**Mean nearest-neighbour distance and maximum zone-centre phonon frequency without LO shift across crystals that contain sulfur**

The table below lists the mean nearest-neighbour distance and maximum zone-centre phonon frequency without LO shift of 7 crystals that contain sulfur, all calculated with r2SCAN+rVV10 in the unnamed plane-wave code.

| crystal | mean nearest-neighbour distance (Å) | max. phonon at Γ, no LO shift (cm⁻¹) |
|---|---|---|
| PH5C4SO4 (P-1) | 1.2554 | 3167 |
| AsH5C4SO4 (P-1) | 1.2689 | 3174 |
| VS2 (P6_3mc) | 2.3564 | 406 |
| PtS2 (P6_3mc) | 2.3873 | 346 |
| WS2 (P6_3mc) | 2.4175 | 387 |
| MoS2 (P6_3mc) | 2.4182 | 408 |
| PbS (rock salt) | 2.9709 | 61 |

The highest maximum zone-centre phonon frequency without LO shift belongs to AsH5C4SO4 (3174 cm⁻¹), the lowest to PbS (61 cm⁻¹). Mean nearest-neighbour distance and maximum zone-centre phonon frequency without LO shift tend to move in opposite directions here. The crystals with a larger mean nearest-neighbour distance mostly show a lower maximum zone-centre phonon frequency without LO shift. This does not hold for MoS2 and PtS2, though: the mean nearest-neighbour distance of MoS2 is larger (2.4182 Å compared with 2.3873 Å), yet its maximum zone-centre phonon frequency without LO shift is higher than that of PtS2 (408 cm⁻¹ compared with 346 cm⁻¹).